**Crystals with the cubic perovskite structure compared by lattice parameters a**

I calculated the lattice parameters a for 12 crystals with the cubic perovskite structure with MS2, using VASP, and put the results in the table below. The mean atomic mass column comes straight from the formula, not from the calculations.

```
crystal  a (Å)  mean atomic mass (u)
SrTiO3    3.92                 36.70
BaNbO3    4.12                 55.65
AlInO3    3.66                 37.96
SrSnO3    4.07                 50.87
PbZrO3    4.14                 69.28
BaMoO3    4.04                 56.26
CsCdI3    5.96                125.20
BaCrO3    3.91                 47.46
BaWO3     4.03                 73.83
NaSbO3    3.91                 38.55
LaAlO3    3.77                 42.78
YGaRh3    4.51                 93.47
```

CsCdI3 has the largest lattice parameter a in the table (5.96 Å), and AlInO3 has the smallest lattice parameter a (3.66 Å). Going up in mean atomic mass, the lattice parameter a mostly goes up as well: a higher mean atomic mass tends to come with a larger lattice parameter a. One exception is BaWO3 compared with BaNbO3: the mean atomic mass of BaWO3 is higher (73.83 u against 55.65 u), but its lattice parameter a is smaller, at 4.03 Å against 4.12 Å. Likewise for LaAlO3 and SrTiO3, the mean atomic mass is higher for LaAlO3 (42.78 u, compared with 36.70 u for SrTiO3), and still the lattice parameter a of LaAlO3 is smaller (3.77 Å, compared with 3.92 Å).